Here we collect calculated minimum direct gaps for 10 crystals that contain cadmium. The calculations used vdW-DF-cx and were run in SIESTA. We took the structures as relaxed with PBEsol and did not relax them again. The mean atomic mass is included for reference. It is fixed by the formula, not computed.

| crystal | structure | minimum direct gap (eV) | mean atomic mass (u) |
|---|---|---|---|
| Cd5TeS4 | I-4m2 | 0.653 | 81.79 |
| Mg2Zn3CdO6 | Cm | 1.284 | 37.76 |
| MgZn2CdS4 | R3m | 1.838 | 49.46 |
| MgZn2CdO4 | Amm2 | 0.791 | 41.43 |
| Zn3Cd5Se7S | R3m | 0.761 | 83.94 |
| Cd3Te2Se | P3m1 | 0.416 | 111.90 |
| CdSnPbS3 | P3m1 | 0.469 | 89.08 |
| Zn4CdSe5 | R3m | 1.024 | 76.88 |
| Cd8Se3S5 | P3m1 | 0.828 | 81.03 |
| ZnCdW2O8 | P2 | 2.937 | 56.12 |

The minimum direct gap ranges from 0.416 eV for Cd3Te2Se to 2.937 eV for ZnCdW2O8. The minimum direct gap and the mean atomic mass tend to move in opposite directions here: a larger minimum direct gap usually comes with a lower mean atomic mass.

Zn4CdSe5 and MgZn2CdO4 go against this trend. Zn4CdSe5 has the larger minimum direct gap of the two (1.024 eV against 0.791 eV), yet its mean atomic mass (76.88 u) is higher than that of MgZn2CdO4 (41.43 u). Likewise, ZnCdW2O8 has a larger minimum direct gap than Mg2Zn3CdO6 (2.937 eV and 1.284 eV), but its mean atomic mass is higher than that of Mg2Zn3CdO6: 56.12 u for ZnCdW2O8 compared with 37.76 u for Mg2Zn3CdO6. The mean minimum direct gap is 1.439 eV for the 6 crystals that contain zinc and 0.592 eV for all others.